I used the unnamed code with PBE to calculate the density and volume per atom of 11 crystals of three elements. The table collects the results. No calculation was needed for the mean atomic mass, since the formula fixes it.

```
crystal                    density (g/cm³)  mean atomic mass (u)  volume per atom (Å³)
ScZrF4 (P4/mmm)                       4.65                    35                  12.6
Hf2AlN3 (P6_3mc)                      8.66                    71                  13.6
Zr3W4Se (P4mm)                       12.06                   136                  18.7
Be2SbP3 (P4/mmm)                      3.07                    39                  21.0
LuSi2Ge3 (R32)                        5.88                    75                  21.1
ScAl4N (F-43m)                        2.15                    28                  21.5
ZrGa2Se2 (P6/mmm)                     5.62                    78                  23.0
ZrInS3 (cubic perovskite)             4.27                    60                  23.5
Al5InAs6 (P3m1)                       3.96                    58                  24.4
Al2Ga3Sb5 (I-4m2)                     4.82                    87                  30.1
GeSn2Te4 (C2/m)                       6.05                   117                  32.2
```

The density ranges from 2.15 g/cm³ for ScAl4N to 12.06 g/cm³ for Zr3W4Se. Crystals with a higher mean atomic mass mostly have a higher density as well. I note Al2Ga3Sb5 and Hf2AlN3 as one departure from the rule. The mean atomic mass of Al2Ga3Sb5 (87 u) is higher than that of Hf2AlN3 (71 u), and still its density, 4.82 g/cm³, is lower than 8.66 g/cm³. I find Al2Ga3Sb5 to be less dense than Hf2AlN3 despite its heavier atoms. Each atom occupies more space (30.1 Å³ against 13.6 Å³), and that accounts for the difference. Compared with ScZrF4, Al5InAs6 is also out of line. Its mean atomic mass is higher (58 u against 35 u), whereas its density is lower (3.96 g/cm³ against 4.65 g/cm³). The volume per atom explains the result. For Al5InAs6 it is 24.4 Å³, for ScZrF4 only 12.6 Å³, and this outweighs the heavier atoms of Al5InAs6, so Al5InAs6 is the less dense of the two.